# Isotopically pure lattice thermal conductivity at 300 K, mean nearest-neighbour distance, Debye temperature and elastic constant C12 across a set of crystals that contain zinc

We start from 6 crystals that contain zinc. For each of them the table gives the isotopically pure lattice thermal conductivity at 300 K, mean nearest-neighbour distance, Debye temperature and elastic constant C12, calculated at the PET-OMAD-S level with UPET 0.3.1.

```
crystal     structure  lattice thermal conductivity at 300 K, single isotopes (W/(m K))  mean nearest-neighbour distance (Å)  elastic Debye temperature (K)  C12 (GPa)
ZnO         rock salt                                                               7.1                                2.134                          500.2     138.33
MgZnO2           R-3m                                                              10.2                                2.112                          635.0     111.43
MgZn2O3          P3m1                                                              35.3                                1.970                          434.8     106.57
ZnBeS2           P3m1                                                              34.8                                2.155                          472.3      57.72
Zn2Cd2TeS3       P3m1                                                               2.7                                2.439                          222.4      43.95
MgZnTe2         P-4m2                                                              11.0                                2.681                          197.7      20.68
```

Crystals with a higher elastic constant C12 mostly have a higher Debye temperature as well, although this is a tendency rather than a strict rule. A counterexample is found in ZnO and MgZnO2: 138.33 GPa against 111.43 GPa in elastic constant C12, so ZnO has the higher elastic constant C12, but 500.2 K against 635.0 K in Debye temperature, so its Debye temperature is lower.